Defect formation energy and maximum shift of a host atom in a set of point defects in crystals that contain sulfur

We used VASP 6.6.1 with r2SCAN+D3(BJ) to calculate the defect formation energy and maximum shift of a host atom of 18 point defects in crystals that contain sulfur. The table shows what came out.

```
crystal	crystal structure	defect	defect formation energy (eV)	max. shift of a host atom (Å)
TaWSe2S2	P-6m2	Ta vacancy, cell of 23 atoms	5.879	0.08
Mo4Se7S	P3m1	Se-on-Mo antisite (site 1 of 4), cell of 36 atoms	5.378	0.20
ZrWSeS3	P3m1	W vacancy, cell of 23 atoms	5.031	0.15
WSeS	P-6m2	S vacancy (site 2 of 2), cell of 47 atoms	3.825	0.04
TiMoS4	P-6m2	S vacancy (next to 3 Mo), cell of 23 atoms	3.590	0.07
Ga2SeS	R3m	Se-on-Ga antisite (next to 1 Ga and 3 Se), cell of 28 atoms	3.269	0.47
W2Mo2Se7S	Pm	Se vacancy (site 4 of 7), cell of 23 atoms	3.250	0.08
WMoS4	P-6m2	Mo interstitial, cell of 25 atoms	2.589	0.96
NbMoSe2S2	P3m1	Se vacancy (next to 3 Nb), cell of 23 atoms	2.190	0.37
SbSI	Pnma	S vacancy, cell of 23 atoms	1.589	0.48
NbW2MoS8	P-6m2	Nb interstitial, cell of 37 atoms	1.480	1.41
Pt2Se3S	P3m1	S interstitial, cell of 25 atoms	1.344	1.18
Mo2TeSeS2	P3m1	Te-on-S antisite (site 2 of 2), cell of 24 atoms	1.232	0.08
Ga3InTe2S2	P3m1	H interstitial, cell of 33 atoms	1.231	0.65
W2SeS3	P-3m1	Se-on-S antisite (site 2 of 3), cell of 36 atoms	0.538	0.04
ZrTiSeS3	P3m1	Cu interstitial, cell of 25 atoms	-0.035	0.13
PtSnSe2S2	P3m1	O interstitial, cell of 25 atoms	-0.892	0.46
ZrHfSe2S2	Pm	Hf interstitial, cell of 25 atoms	-1.262	0.18
```

Although the Te-on-S antisite in Mo2TeSeS2 and the H interstitial in Ga3InTe2S2 are very close in defect formation energy, at 1.232 eV and 1.231 eV, their maximum shifts of a host atom of 0.08 Å and 0.65 Å are far apart. Comparing the defect formation energy with the maximum shift of a host atom does not show a clear pattern for these crystals. On average, the maximum shift of a host atom is 0.27 Å for the 13 crystals that contain selenium and 0.71 Å for the rest. All defects here are neutral. Their energies are given for atoms exchanged with the pure elements.